Shear modulus and Poisson's ratio of crystals that contain silicon

Below are shear modulus and Poisson's ratio of 16 crystals that contain silicon. All values were calculated in UPET with PET-OMat-S.

```
crystal	shear modulus (GPa)	Poisson's ratio
WMoSiC (P3m1)	139.5	0.271
Ru2W3Si10 (C2/m)	122.1	0.240
WSi3C4 (P-43m)	99.3	0.287
Hf2SiSnO8 (Imm2)	97.6	0.292
VCo8Si2Ge (Pm)	96.0	0.300
Si8Ge3C5 (Cm)	85.2	0.228
Zr3V2MoSi3 (Amm2)	80.6	0.279
RuMoSi (half-Heusler)	78.2	0.339
HfTiSiGe (Pm)	75.8	0.267
HfNbSiGe (P2_1/m)	72.0	0.291
CoNiW2Si8 (P2/m)	67.8	0.321
AlCo4Si3Ge4 (I-42m)	46.8	0.340
Co2Pt2SiSn3 (Pm)	45.5	0.340
Si5GeSn2 (Amm2)	41.6	0.238
Ca4SiGe7 (R3m)	38.1	0.187
Fe6SiGeSn (P-6)	36.8	0.366
```

The Poisson's ratio does not follow the shear modulus in any clear way here. Of all entries, Fe6SiGeSn has the highest Poisson's ratio and Ca4SiGe7 the lowest Poisson's ratio, at 0.366 and 0.187. Mean Poisson's ratio: 0.325 for the 4 crystals that contain cobalt, 0.274 for the rest.